Band gap and ionisation energy computed for films that contain phosphorus

This entry recorded the band gap and ionisation energy of 12 films that contain phosphorus. All values were calculated at the PW91 level with SIESTA. Structural relaxation had been carried out earlier with a different method, PBEsol.

| crystal | crystal structure | film | band gap (eV) | ionisation energy (eV) |
|---|---|---|---|---|
| Si4PN3O2(110) | – | 9 Å, P at the surface | 1.86 | 5.70 |
| Pb2P2S7(001) | C2 | 21.8 Å | 1.98 | 5.70 |
| Al2PN(11-20) | P3m1 | 3.5 Å | 2.62 | 5.66 |
| Li3PS4(100) | I-42m | 5.5 Å | 2.73 | 5.45 |
| AlInP2(11-20) | R3m | 6.0 Å | 0.58 | 5.37 |
| AlIn2P3(100) | I-4m2 | 4.1 Å | 1.84 | 5.36 |
| AlGa2AsP2(11-20) | P3m1 | 5.9 Å | 0.36 | 5.27 |
| Ga2In2As3P(010) | Cm | 6.2 Å | 0.39 | 5.01 |
| AlGa2P2N(100) | Imm2 | 7.2 Å | 0.48 | 4.96 |
| In2SbP(11-20) | P3m1 | 6.6 Å | 0.69 | 4.93 |
| B2PN(11-20) | R3m | 8.7 Å | 0.24 | 4.83 |
| K4ZnAsP(11-20) | R3m | 14.1 Å | 0.54 | 2.37 |

Crystals with a larger band gap tended to have a higher ionisation energy as well. The tendency did not hold for In2SbP(11-20) and AlGa2AsP2(11-20). With a larger band gap (0.69 eV against 0.36 eV), In2SbP(11-20) nevertheless had the lower ionisation energy of the two (4.93 eV against 5.27 eV).